### Worked example with crystals of space group P4/mmm: degree of spin polarisation near the Fermi level, density of states near the Fermi level and net spin moment per atom

Below you will find 12 crystals of space group P4/mmm. Their degree of spin polarisation near the Fermi level, density of states near the Fermi level and net spin moment per atom were calculated with LDA, and GPAW was the program used. As a preparation step, all crystal structures were relaxed with PBEsol.

| crystal | degree of spin polarisation (%) | DOS within 0.2 eV of the Fermi level (states/eV per atom) | net moment per atom (μB) |
|---|---|---|---|
| MnNi6Pt | 14 | 1.737 | 0.644 |
| MnCo2Ni | 45 | 1.520 | 0.814 |
| FeCo7 | 48 | 1.258 | 1.631 |
| AlFe2Rh | 16 | 1.042 | 1.037 |
| FeNi2Pd | 63 | 0.822 | 1.141 |
| MnSn2 | 6 | 0.815 | 0.949 |
| FeNi6Sb | 46 | 0.757 | 0.636 |
| CdFeO2 | 62 | 0.551 | 0.749 |
| MgFeO2 | 59 | 0.463 | 0.644 |
| Al5CoW2 | 50 | 0.456 | 0.193 |
| Ba2VSbO6 | 67 | 0.291 | 0.130 |
| Sr2VMnO6 | 27 | 0.223 | 0.272 |

Next, compare net spin moment per atom and density of states near the Fermi level. In this table, a larger net spin moment per atom usually goes along with a higher density of states near the Fermi level. Not every pair follows it. Compare FeNi2Pd and MnNi6Pt: the net spin moment per atom of FeNi2Pd is 1.141 μB, that of MnNi6Pt is 0.644 μB, but for the density of states near the Fermi level we find 0.822 states/eV per atom for FeNi2Pd and 1.737 states/eV per atom for MnNi6Pt, so the density of states near the Fermi level of FeNi2Pd is lower. Likewise, comparing AlFe2Rh and MnCo2Ni shows that the tendency does not always hold. The net spin moment per atom is larger for AlFe2Rh (1.037 μB) than for MnCo2Ni (0.814 μB), but the density of states near the Fermi level is lower for AlFe2Rh (1.042 states/eV per atom) than for MnCo2Ni (1.520 states/eV per atom). The highest density of states near the Fermi level belongs to MnNi6Pt, at 1.737 states/eV per atom. At the other end sits Sr2VMnO6, whose density of states near the Fermi level of 0.223 states/eV per atom is the lowest in the table. Of the crystals listed, 4 contain oxygen. Their mean density of states near the Fermi level is 0.382 states/eV per atom, while the others have a mean of 1.051 states/eV per atom.